Calculated effective hole mass, effective electron mass and band gap of crystals of space group P-4m2

This section collects effective hole mass, effective electron mass and band gap for 15 crystals of space group P-4m2. The values are results of PBE calculations carried out with CP2K 2026.2. The mean atomic mass requires no calculation of the crystal. It is obtained from the formula alone.

| crystal | hole mass (mₑ) | mean atomic mass (u) | electron mass (mₑ) | band gap (eV) |
|---|---|---|---|---|
| ScAlN2 | 1.9 | 25.0 | 0.642 | 2.163 |
| KLiZrN2 | 1.1 | 33.1 | 0.612 | 1.975 |
| MgZn5O6 | 0.6 | 37.3 | 0.169 | 0.930 |
| CaZn5O6 | 1.7 | 38.6 | 0.203 | 0.974 |
| Li2Zn2AsP | 0.2 | 41.8 | 0.090 | 0.925 |
| ZrHfGe2O8 | 1.6 | 45.2 | 0.240 | 0.882 |
| Hf4TiSi2SnO16 | 3.9 | 49.7 | 0.737 | 3.549 |
| KLiHfN2 | 1.2 | 50.5 | 0.550 | 1.808 |
| Ba2Zr2N3F3 | 1.1 | 55.6 | 0.521 | 1.733 |
| Al3GaSb2P2 | 0.2 | 57.0 | 0.132 | 0.798 |
| ZnCd3S4 | 0.3 | 66.4 | 0.125 | 1.128 |
| Al2Ga2Sb3As | 0.1 | 79.2 | 0.030 | 0.360 |
| Cd3HgS4 | 0.2 | 83.3 | 0.075 | 0.564 |
| MgCdTe2 | 0.3 | 98.0 | 0.118 | 1.333 |
| Cs2Pb2Br3Cl3 | 0.2 | 102.6 | 0.244 | 1.884 |

The effective hole mass ranges from 0.1 mₑ for Al2Ga2Sb3As to 3.9 mₑ for Hf4TiSi2SnO16. The effective hole mass and the effective electron mass tend to rise together: a larger effective hole mass usually comes with a larger effective electron mass. Not every pair follows the rule. For CaZn5O6 the effective hole mass is 1.7 mₑ and for KLiZrN2 it is 1.1 mₑ, yet the effective electron mass of CaZn5O6 (0.203 mₑ) is smaller than that of KLiZrN2 (0.612 mₑ). The same kind of deviation is seen between MgZn5O6 and Cs2Pb2Br3Cl3. The effective hole mass of MgZn5O6 is larger than that of Cs2Pb2Br3Cl3 (0.6 mₑ and 0.2 mₑ), and yet the effective electron mass of MgZn5O6 is smaller, at 0.169 mₑ against 0.244 mₑ. The mean effective hole mass is 0.7 mₑ for the crystals outside the group of 3 that contain hafnium, and 2.2 mₑ within that group.